Lattice parameter a and elastic constant C11 across crystals of space group P6_3/mmc that contain nitrogen

The table lists lattice parameter a and elastic constant C11 for 10 crystals of space group P6_3/mmc that contain nitrogen. All values were calculated with PET-MAD-S 1.6 in UPET 0.3.1.

\begin{tabular}{lrr}
\hline
crystal & a (Å) & C11 (GPa) \\
\hline
Zr2SN2 & 3.6235 & 253 \\
Hf2SN2 & 3.5797 & 271 \\
Zr4AlN3 & 3.2526 & 312 \\
Zr2RuN & 3.2331 & 324 \\
Zr2TiN & 3.2214 & 242 \\
Hf4AlN3 & 3.1975 & 330 \\
HfNbN2 & 3.1021 & 391 \\
RuWN2 & 2.9167 & 407 \\
AlWN2 & 2.8799 & 581 \\
WMoN2 & 2.8465 & 495 \\
\hline
\end{tabular}

The lattice parameter a and the elastic constant C11 tend to move in opposite directions. Crystals with a larger lattice parameter a mostly have a lower elastic constant C11. Hf2SN2 goes against this trend. Its lattice parameter a is larger than that of Zr2TiN, 3.5797 Å against 3.2214 Å. Yet its elastic constant C11 is higher, 271 GPa against 242 GPa.

The highest elastic constant C11 belongs to AlWN2, at 581 GPa. The lowest belongs to Zr2TiN, at 242 GPa. A mean elastic constant C11 of 494 GPa holds for the 3 crystals that contain tungsten. The remaining ones average 303 GPa.